## A table of crystals that contain tin with their refractive index and band gap

For 12 crystals that contain tin, the table gives the refractive index and band gap. These are calculated values, obtained with r2SCAN+D3(BJ)-ATM in the unnamed plane-wave code. The crystal structures used here had been relaxed beforehand with r2SCAN. The mean atomic mass column is read off the formula of each crystal and was not calculated.

| crystal | mean atomic mass (u) | long-wavelength refractive index | band gap (eV) |
|---|---|---|---|
| Hf3SnO8 (P2) | 65 | 2.08 | 4.41 |
| TiSiGeSnO8 (P1) | 33 | 1.63 | 3.98 |
| HfSnO4 (Pnc2) | 60 | 2.06 | 3.74 |
| Si5SnN8 (Pm) | 27 | 2.07 | 3.54 |
| SiGeSn2O8 (C2) | 39 | 1.69 | 3.37 |
| Mg4Si2GeSnN8 (P1) | 29 | 2.13 | 3.32 |
| HfSn3O8 (C222) | 55 | 1.94 | 3.17 |
| HfSn3O8 (P2) | 55 | 2.05 | 3.03 |
| Mg2SiSnN4 (P2_1) | 31 | 2.19 | 2.79 |
| Si2Ge3SnN8 (Pm) | 36 | 2.16 | 2.74 |
| SiGe4SnN8 (Pm) | 39 | 2.21 | 2.41 |
| Ge5SnN8 (Pm) | 42 | 2.24 | 2.06 |

The refractive index is highest for Ge5SnN8, at 2.24, and lowest for TiSiGeSnO8, at 1.63. As a rule of thumb, a larger band gap goes with a lower refractive index in this table, with some exceptions. Hf3SnO8 and SiGeSn2O8 go against this. Although Hf3SnO8 has the larger band gap of the two (4.41 eV and 3.37 eV), its refractive index of 2.08 is higher than the 1.69 of SiGeSn2O8. Take SiGeSn2O8 and Mg4Si2GeSnN8: their band gaps (3.37 eV and 3.32 eV) are close, while their refractive indices (1.69 and 2.13) are clearly apart.